**Calculated minimum direct gap, ionisation energy and electron affinity for films with (10-10) faces**

For this table I ran VASP 6.6.1 with LDA on 8 films with (10-10) faces and took their minimum direct gap, ionisation energy and electron affinity from the output. Before these calculations I had relaxed the crystal structures with r2SCAN.

| crystal | crystal structure | film | minimum direct gap (eV) | ionisation energy (eV) | electron affinity (eV) |
|---|---|---|---|---|---|
| CsCdBr3(10-10) | P6_3/mmc | 6.6 Å | 3.0 | 5.93 | 2.9 |
| CdS(10-10) | wurtzite | 3.6 Å | 1.9 | 6.03 | 4.2 |
| ZnPbSeS(10-10) | P6_3mc | 10.2 Å | 1.3 | 5.47 | 4.3 |
| GeSn(10-10) | wurtzite | 3.7 Å, H-capped | 1.3 | 4.97 | 3.7 |
| LiAgCl2(10-10) | R-3m | 6.4 Å | 1.2 | 6.16 | 5.0 |
| Ga6SbAs5(10-10) | P31m | 18.2 Å | 0.6 | 4.94 | 4.4 |
| SiGe(10-10) | wurtzite | 16.9 Å, H-capped | 0.5 | 4.36 | 3.8 |
| ZrHfC2(10-10) | R-3m | 3.8 Å | 0.4 | 3.87 | 3.6 |

Of all the crystals here, CsCdBr3(10-10) has the largest minimum direct gap, 3.0 eV, and ZrHfC2(10-10) the smallest minimum direct gap, 0.4 eV. There is a loose tendency for crystals with a higher ionisation energy to have a larger minimum direct gap too. LiAgCl2(10-10) and CsCdBr3(10-10) don't fit the trend. Although LiAgCl2(10-10) has the higher ionisation energy (6.16 eV versus 5.93 eV), its minimum direct gap is smaller: 1.2 eV against 3.0 eV.